Computed volume per atom and maximum atomic spin moment across crystals that contain cobalt

The table lists the volume per atom and maximum atomic spin moment of 13 crystals that contain cobalt, calculated with PBE in SIESTA 5.4.2.

```
crystal        structure  volume per atom (Å³)  max. spin moment of an atom (μB)
MnFeCo2Ni2Pd2       Pmmm                  12.6                               3.5
MgCo2O3           Cmc2_1                  11.6                               2.6
Cd5CoO6             P3m1                  16.2                               2.7
CoPt                R-3m                  13.6                               1.9
CoCu3               R-3m                  11.7                               1.6
MgCdCo2O4             Pm                  13.2                               2.6
CoAs                Pnma                  13.6                               0.3
CaCd9Co2          P6/mmm                  20.1                               1.4
CoPt             WC type                  13.7                               1.9
CoNi2Pd3            Amm2                  13.3                               2.0
TaCoNiIr            Pmmm                  13.2                               0.5
Fe2Co3Pt3          P-4m2                  13.2                               3.1
CoNiCu              Imm2                  11.2                               1.7
```

Of all crystals listed, CaCd9Co2 has the largest volume per atom (20.1 Å³), while CoNiCu has the smallest volume per atom (11.2 Å³). No consistent trend connects the maximum atomic spin moment with the volume per atom in this table. Separating the 3 crystals that contain cadmium from the rest gives mean volume per atom values of 16.5 Å³ and 12.8 Å³, respectively.